Table of volume per atom, density and maximum zone-centre phonon frequency without LO shift, calculated with r2SCAN in the unnamed code, covering 17 crystals that contain lithium. Unlike the other columns, the mean atomic mass follows from the formula alone.

<table>
<tr><th>crystal</th><th>mean atomic mass (u)</th><th>volume per atom (Å³)</th><th>density (g/cm³)</th><th>max. phonon at Γ, no LO shift (cm⁻¹)</th></tr>
<tr><td>LiIn2Sn (Heusler)</td><td>88.8</td><td>24.9</td><td>5.9</td><td>150.0</td></tr>
<tr><td>LiAg3 (Cu3Au type)</td><td>82.6</td><td>16.5</td><td>8.3</td><td>293.7</td></tr>
<tr><td>LiMg7 (P-6m2)</td><td>22.1</td><td>22.1</td><td>1.7</td><td>301.3</td></tr>
<tr><td>Li3Bi (Fm-3m)</td><td>57.4</td><td>18.8</td><td>5.1</td><td>314.7</td></tr>
<tr><td>LiMgSb (P4/nmm)</td><td>51.0</td><td>21.5</td><td>3.9</td><td>359.9</td></tr>
<tr><td>Li2BrCl (P3m1)</td><td>32.3</td><td>22.7</td><td>2.4</td><td>371.1</td></tr>
<tr><td>Li2GaAu (F-43m)</td><td>70.1</td><td>14.7</td><td>7.9</td><td>395.3</td></tr>
<tr><td>LiAl3As2Se2 (P-4m2)</td><td>49.5</td><td>23.0</td><td>3.6</td><td>411.4</td></tr>
<tr><td>LiTaS3 (R3c)</td><td>56.8</td><td>19.2</td><td>4.9</td><td>464.2</td></tr>
<tr><td>Li4TiNb3 (Im-3m)</td><td>44.3</td><td>15.3</td><td>4.8</td><td>478.0</td></tr>
<tr><td>Li2CdSiS4 (I-4)</td><td>35.3</td><td>20.8</td><td>2.8</td><td>506.5</td></tr>
<tr><td>Li2CuPS4 (I-4)</td><td>29.6</td><td>18.6</td><td>2.6</td><td>510.6</td></tr>
<tr><td>Li2ZnSiS4 (Pmn2_1)</td><td>29.4</td><td>19.3</td><td>2.5</td><td>541.3</td></tr>
<tr><td>Li6BrClO2 (P4/mmm)</td><td>18.9</td><td>11.9</td><td>2.6</td><td>571.1</td></tr>
<tr><td>Li3N (P6/mmm)</td><td>8.7</td><td>10.9</td><td>1.3</td><td>680.7</td></tr>
<tr><td>LiGaMo2O8 (P-1)</td><td>33.0</td><td>13.0</td><td>4.2</td><td>995.4</td></tr>
<tr><td>LiSiBO4 (I-4)</td><td>15.7</td><td>9.4</td><td>2.8</td><td>1002.7</td></tr>
</table>

The highest maximum zone-centre phonon frequency without LO shift in the table is that of LiSiBO4 (1002.7 cm⁻¹), the lowest that of LiIn2Sn (150.0 cm⁻¹). On the whole, crystals with a higher maximum zone-centre phonon frequency without LO shift have a lower mean atomic mass, though not without exception. Compare LiTaS3 with LiMg7: LiTaS3 has the higher maximum zone-centre phonon frequency without LO shift (464.2 cm⁻¹ against 301.3 cm⁻¹) but the higher mean atomic mass (56.8 u against 22.1 u).